This table lists 14 crystals of space group P3m1 that contain selenium with their formation energy, mean nearest-neighbour distance and maximum zone-centre phonon frequency without LO shift. All values were calculated with PET-OMat-S in UPET.

```
crystal      formation energy (eV/atom)  mean nearest-neighbour distance (Å)  max. phonon at Γ, no LO shift (cm⁻¹)
Sr3SiSe                          -0.763                                3.120                                 254.9
Zn6Se5S                          -0.721                                2.451                                 302.4
MgZn3Te2Se2                      -0.675                                2.570                                 296.5
KNaNbSe2                         -0.647                                2.840                                 249.6
Cd6Te2SeS3                       -0.546                                2.637                                 270.4
Cd4Pb2Se3S3                      -0.529                                2.671                                 263.7
MgPb3Te2Se2                      -0.491                                2.923                                 255.7
ZnSnSeS                          -0.457                                2.528                                 276.1
MgPb5Te3Se3                      -0.444                                2.929                                 244.3
HgCdSe2                          -0.405                                2.698                                 168.6
Pb2TeSe                          -0.392                                3.026                                 113.4
Sn3TeSeS                         -0.374                                2.969                                 181.7
Cu2SeS                           -0.169                                2.296                                 336.1
Cu6Te2SeS3                       -0.116                                2.338                                 327.2
```

The highest formation energy in the table belongs to Cu6Te2SeS3, at -0.116 eV/atom, and the lowest to Sr3SiSe, at -0.763 eV/atom. Sorting the entries by mean nearest-neighbour distance does not put them in any recognisable order of formation energy. A mean formation energy of -0.618 eV/atom is found for the 3 crystals that contain zinc, and one of -0.443 eV/atom for all others.